# Calculated formation energies of crystals that contain aluminium

The following table contains formation energies for 20 crystals that contain aluminium. The values were calculated with Quantum ESPRESSO 7.5 at the PBEsol level. Unlike the other values, the mean atomic mass follows from the chemical formula.

\begin{tabular}{lrr}
\hline
crystal & mean atomic mass (u) & formation energy (eV/atom) \\
\hline
TaAlAgRu (F-43m) & 104.22 & -0.09 \\
Al2In2Sb3P (P3m1) & 84.98 & -0.12 \\
AlIn4As4P (Imm2) & 81.69 & -0.24 \\
AlCu2Ag2 (I4mm) & 73.96 & -0.06 \\
Ta2NbAl6 (C222) & 68.52 & -0.07 \\
TaAlC2 (P3m1) & 57.99 & 0.06 \\
Al7Sb2As5 (R3m) & 57.64 & -0.32 \\
Al3Ru (R-3m) & 45.50 & -0.23 \\
Al4CuRu (I422) & 45.42 & -0.32 \\
Al2Ga2SbN3 (Pm) & 44.65 & -0.59 \\
Al3CoNiCu (P3m1) & 43.69 & -0.48 \\
AlAgO2 (I-42d) & 41.71 & -1.88 \\
Al3Ni2 (R-3m) & 39.67 & -0.34 \\
GaAlP2 (P-4m2) & 39.66 & -0.49 \\
TiAl (P3m1) & 37.42 & -0.11 \\
YAlN2 (Pm) & 35.98 & -1.39 \\
AlGa4BN6 (Cm) & 33.39 & -0.72 \\
Sc2AlGaN4 (P2/m) & 30.33 & -1.38 \\
Al3Ga2CuO8 (Cm) & 29.42 & -2.26 \\
Al2B3P5 (R3m) & 24.13 & -0.22 \\
\hline
\end{tabular}

Where the formation energy is higher, the mean atomic mass is, as a rule, higher too. This tendency is not followed by Al2B3P5 and Al2Ga2SbN3. Although Al2B3P5 has the higher formation energy (-0.22 eV/atom against -0.59 eV/atom), its mean atomic mass is lower (24.13 u against 44.65 u). TiAl and Al7Sb2As5 also depart from the tendency. Although a higher formation energy is found for TiAl (-0.11 eV/atom against -0.32 eV/atom), its mean atomic mass is lower, with 37.42 u against 57.64 u for Al7Sb2As5. It cannot be concluded from calculations of this kind that all of these crystals can be made. Some exist only on paper.